Crystals that contain platinum: calculated maximum zone-centre phonon frequency without LO shift, density and shear modulus

The table below gives maximum zone-centre phonon frequency without LO shift, density and shear modulus for 13 crystals that contain platinum. All values were obtained from PET-OMat-S calculations carried out in UPET 0.3.1.

| crystal | max. phonon at Γ, no LO shift (cm⁻¹) | density (g/cm³) | shear modulus (GPa) |
|---|---|---|---|
| Fe3CoPt4 (C2/m) | 236 | 15.1 | 89 |
| MnFe2Pt3 (P2/m) | 237 | 14.6 | 78 |
| FeNi4Pd2Pt (Pmm2) | 263 | 11.4 | 77 |
| Ta6AlPt (Pm-3) | 284 | 15.5 | 74 |
| AlCoNiPt (Pmmm) | 306 | 11.2 | 74 |
| AlCo2Pt (Pmmm) | 311 | 11.0 | 73 |
| Ni4PdPt3Si8 (Pm) | 445 | 8.7 | 61 |
| Nb6AlPt (Pm-3) | 281 | 9.2 | 61 |
| Fe3Co2Pt (Cmmm) | 254 | 10.7 | 49 |
| Co2PtO4 (Imma) | 580 | 7.8 | 46 |
| Fe4Co3Pt (Im-3m) | 290 | 10.0 | 44 |
| MnPtP (half-Heusler) | 213 | 9.3 | 20 |
| Zn3Pt2 (P6_3/mmc) | 184 | 11.0 | 18 |

- In general, the shear modulus is higher where the density is higher, with some exceptions.
- Zn3Pt2 runs against this trend. Its density is higher than that of Ni4PdPt3Si8 (11.0 g/cm³ against 8.7 g/cm³), yet its shear modulus is lower (18 GPa against 61 GPa).
- AlCoNiPt and Zn3Pt2 have nearly the same density, 11.2 g/cm³ and 11.0 g/cm³, but clearly different shear moduli, 74 GPa and 18 GPa.